### Table of mean nearest-neighbour distance, formation energy and density for crystals that contain bismuth

This entry covers 6 crystals that contain bismuth. Their mean nearest-neighbour distance, formation energy and density were calculated with AM05, using SIESTA 5.4.2.

```
crystal    structure  mean nearest-neighbour distance (Å)  formation energy (eV/atom)  density (g/cm³)
BiSb        wurtzite                                2.990                        0.14              6.6
InAg9GeBi       P3m1                                2.896                        0.04             10.3
TaBiSe4         Cmmm                                2.606                       -0.31              6.9
TaBiS4          Cmmm                                2.473                       -0.49              5.9
TaBiO4          Cmmm                                2.041                       -2.08              8.8
ScTiBi2O6       Amm2                                1.999                       -2.21              7.5
```

The highest formation energy here is 0.14 eV/atom, for BiSb. The lowest is -2.21 eV/atom, for ScTiBi2O6. In this table, a crystal that comes before another in mean nearest-neighbour distance also comes before it in formation energy, in every case.